### Computed Poisson's ratio, mean nearest-neighbour distance, elastic constant C11 and density of crystals that contain gold

Below you will find 8 crystals that contain gold with their Poisson's ratio, mean nearest-neighbour distance, elastic constant C11 and density, all of them computed with PET-OMAD-S in UPET 0.3.1.

<table>
<tr><th>crystal</th><th>structure</th><th>Poisson's ratio</th><th>mean nearest-neighbour distance (Å)</th><th>C11 (GPa)</th><th>density (g/cm³)</th></tr>
<tr><td>LuAu</td><td>CsCl type</td><td>0.3406</td><td>3.0213</td><td>138.5</td><td>14.546</td></tr>
<tr><td>SrGa2Au3</td><td>P6/mmm</td><td>0.3536</td><td>2.7639</td><td>107.5</td><td>11.326</td></tr>
<tr><td>TiInAu</td><td>half-Heusler</td><td>0.3112</td><td>2.7058</td><td>170.9</td><td>9.791</td></tr>
<tr><td>Cu3AuSn4</td><td>P-6m2</td><td>0.3269</td><td>2.6045</td><td>117.7</td><td>9.295</td></tr>
<tr><td>Cd2AgAu</td><td>Heusler</td><td>0.4161</td><td>2.8672</td><td>102.3</td><td>12.118</td></tr>
<tr><td>AuPd2Bi</td><td>Heusler</td><td>0.4259</td><td>2.8437</td><td>149.2</td><td>14.511</td></tr>
<tr><td>Au3As</td><td>Cu3Au type</td><td>0.4761</td><td>2.9090</td><td>133.3</td><td>15.880</td></tr>
<tr><td>MgAu3</td><td>Cu3Au type</td><td>0.3927</td><td>2.8743</td><td>161.7</td><td>15.210</td></tr>
</table>

I don't see a clear connection between the elastic constant C11 and the Poisson's ratio in these results. Of all the crystals here, TiInAu has the highest elastic constant C11 (170.9 GPa), while Cd2AgAu has the lowest (102.3 GPa).